The table below lists the minimum optical phonon frequency, formation energy, mean nearest-neighbour distance and density of 15 crystals that contain fluorine, all calculated with SevenNet-l3i5 in SevenNet.

| crystal | structure | min. optical phonon at Γ (cm⁻¹) | formation energy (eV/atom) | mean nearest-neighbour distance (Å) | density (g/cm³) |
|---|---|---|---|---|---|
| CsSnF3 | cubic perovskite | -142 | -2.5152 | 2.59 | 4.7 |
| AgPbOF | P4/nmm | -133 | -0.9978 | 2.52 | 9.1 |
| CaF2 | fluorite | 216 | -3.9712 | 2.39 | 3.1 |
| CaCdF4 | C2/m | 83 | -3.1058 | 2.38 | 4.5 |
| In2Pb3O5F2 | I4/mmm | -150 | -1.5252 | 2.30 | 8.1 |
| Hf2Pb2N3F3 | Pmmm | -187 | -1.5923 | 2.26 | 9.7 |
| Cs4PtRhF12 | P-3m1 | 30 | -2.2426 | 2.24 | 4.9 |
| K2ZnF4 | I4/mmm | 94 | -2.6673 | 2.23 | 3.2 |
| Tl3SeO4F | I4/mcm | -51 | -1.0304 | 2.19 | 7.2 |
| Li2ZnCdF6 | R3 | 110 | -2.5556 | 2.01 | 4.3 |
| ZnCuF4 | Cmmm | -105 | -1.9299 | 1.97 | 4.8 |
| Li2BiAsF12 | P-1 | 53 | -2.3130 | 1.92 | 3.9 |
| InBSF4 | F-43m | -100 | -1.8801 | 1.87 | 4.0 |
| KMg2BO3F2 | R32 | -31 | -2.7941 | 1.78 | 2.0 |
| CdSiH3F3 | Pmmm | -644 | -1.1927 | 1.73 | 2.9 |

- When we compare the minimum optical phonon frequency with the formation energy, we see that a higher minimum optical phonon frequency usually comes with a lower formation energy.
- Tl3SeO4F and CsSnF3 depart from this pattern. The minimum optical phonon frequency is higher for Tl3SeO4F (-51 cm⁻¹) than for CsSnF3 (-142 cm⁻¹), yet the formation energy of Tl3SeO4F, at -1.0304 eV/atom, is higher than the -2.5152 eV/atom found for CsSnF3.
- Of all the crystals in the table, CaF2 has the highest minimum optical phonon frequency (216 cm⁻¹) and CdSiH3F3 the lowest (-644 cm⁻¹).

Some frequencies in the table are negative. That is the usual way of listing imaginary frequencies, and it tells us the structure is not stable in this form. One limitation is that calculations like this say nothing about whether each crystal can be made. Some are so far only on paper.